**Crystals that contain nickel: density of states near the Fermi level, volume per atom and density**

Below are calculated values of density of states near the Fermi level, volume per atom and density for 10 crystals that contain nickel. The calculations used r2SCAN in VASP 6.6.1. Unlike the other columns, the mean atomic mass follows directly from the formula.

```
crystal,structure,DOS within 0.2 eV of the Fermi level (states/eV per atom),mean atomic mass (u),volume per atom (Å³),density (g/cm³)
Al2Ni,Immm,0.26,37.6,13.0,4.781
Co2NiCuO4,P2/m,0.31,38.0,9.6,6.547
Mg2Co3Ni3C2,P4mm,0.65,42.6,10.6,6.657
TiNi3Si3Ge,Pm,0.50,47.6,13.2,6.003
CoNi3,R-3m,1.07,58.8,10.6,9.236
Zn4Ni3Cu,I4/mmm,0.35,62.6,11.8,8.798
CoNi2Pd3Si3,I-4m2,0.63,64.4,14.2,7.527
NbAlNiRu,P4mm,0.83,69.9,13.9,8.342
Hf2CoNi3Si4,Cm,0.64,70.4,13.2,8.829
NiCu5Sn2,Pmm2,0.33,76.7,13.8,9.265
```

The density is highest for NiCu5Sn2, with 9.265 g/cm³. It is lowest for Al2Ni, with 4.781 g/cm³. Crystals with a higher mean atomic mass mostly have a higher density as well. The tendency has exceptions. NbAlNiRu has a higher mean atomic mass than CoNi3, at 69.9 u against 58.8 u. Yet its density is lower, at 8.342 g/cm³ against 9.236 g/cm³. NbAlNiRu is the less dense of the two, even with heavier atoms. Its volume per atom is 13.9 Å³, while that of CoNi3 is 10.6 Å³. As density is mean atomic mass divided by volume per atom, the volume difference decides it.